In the following table I have gathered the distance to the site's neighbours, change in volume per atom and gap between filled and empty levels of 6 point defects in crystals that contain tin, which were obtained from PBEsol calculations carried out in VASP.

```
crystal    crystal structure                                               defect  mean distance to neighbours (Å)  change in volume (%)  gap between filled and empty levels (eV)
Ba2Sn                   Pnma                           In-doped, cell of 24 atoms                            3.683                  -1.4                                      0.00
GeSn3Te4                  Cm  12.5% As, +1.2% biaxial strain in the (10-10) plane                            2.973                  -2.6                                      0.00
HfSn3O8                 P2/m                           In-doped, cell of 24 atoms                            2.151                   1.5                                      0.00
HfSnO4                  Cmmm     6.25% N, −0.8% biaxial strain in the (010) plane                            2.098                   0.1                                      0.76
SnSiO4               P-42_1m                                              6.25% N                            2.065                   0.9                                      0.07
Ba2TiSnO6               P4mm                           Ni-doped, cell of 40 atoms                            1.958                  -2.7                                      0.42
```

There is a tendency in the table for a larger distance to the site's neighbours to go together with a smaller gap between filled and empty levels, even if not every crystal fits it. When HfSnO4 with 6.25% N and SnSiO4 with 6.25% N are compared, the tendency is reversed: HfSnO4 with 6.25% N has the larger distance to the site's neighbours, 2.098 Å against 2.065 Å, yet its gap between filled and empty levels is larger, 0.76 eV against 0.07 eV. With a distance to the site's neighbours of 2.098 Å, HfSnO4 with 6.25% N is very close to SnSiO4 with 6.25% N at 2.065 Å, yet the gap between filled and empty levels of HfSnO4 with 6.25% N is 0.76 eV compared with 0.07 eV for SnSiO4 with 6.25% N.